For 6 crystals of space group P-6m2, the net spin moment per atom and density of states near the Fermi level were calculated with r2SCAN in VASP. The results are listed in the table below. The crystal structures were relaxed beforehand with PBE+D3(BJ).

| crystal | net moment per atom (μB) | DOS within 0.2 eV of the Fermi level (states/eV per atom) |
|---|---|---|
| TiReS4 | 0.12 | 0.48 |
| ReTeS | 0.13 | 0.84 |
| TiReSe4 | 0.14 | 0.47 |
| VWSe2S2 | 0.15 | 0.26 |
| VWTe2S2 | 0.17 | 0.28 |
| VSbSe4 | 0.17 | 0.32 |

Averaged over the 3 crystals that contain rhenium, the net spin moment per atom is 0.13 μB, compared with 0.16 μB for the rest. Sorted by density of states near the Fermi level, the crystals fall roughly into the reverse order by net spin moment per atom. A higher density of states near the Fermi level usually comes with a smaller net spin moment per atom. VSbSe4 and VWSe2S2 run against this tendency. Although the density of states near the Fermi level of VSbSe4 is higher, 0.32 states/eV per atom as against 0.26 states/eV per atom, its net spin moment per atom (0.17 μB) is larger than that of VWSe2S2 (0.15 μB).